# Computed band gaps for a set of crystals of three elements

The following table collects band gaps for 14 crystals of three elements. These are calculated values, obtained with HSE06@PBE using GPAW 26.7.0. Before these calculations, the structures had been relaxed with another method, PBE+D3(BJ). The mean atomic mass follows from the formula alone, so it is not among the calculated results.

| crystal | mean atomic mass (u) | band gap (eV) |
|---|---|---|
| Bi4SeS5 (Pm) | 108 | 0.93 |
| Si2AsP (Cm) | 41 | 1.18 |
| CaPb3I8 (P-3m1) | 140 | 3.30 |
| MgI2O6 (P3) | 42 | 4.59 |
| Zr2Br3Cl5 (P1) | 60 | 4.52 |
| Zr2Se3S (P3m1) | 75 | 1.01 |
| GaInTe2 (P6_3mc) | 110 | 0.59 |
| Zr3HfSe8 (Pmm2) | 90 | 1.47 |
| MoAsBr (R3m) | 84 | 0.90 |
| Mo4Se7S (Cm) | 81 | 1.14 |
| Ga2TeSe (P6_3mc) | 87 | 0.87 |
| SnPbI4 (P2/m) | 139 | 2.47 |
| W2Se3S (P3m1) | 106 | 1.22 |
| W4Se7S (P3m1) | 110 | 1.15 |

In this table the band gap and the mean atomic mass show no clear relation to each other. The mean band gap is 3.45 eV for the 3 crystals that contain iodine, and 1.36 eV for those that do not.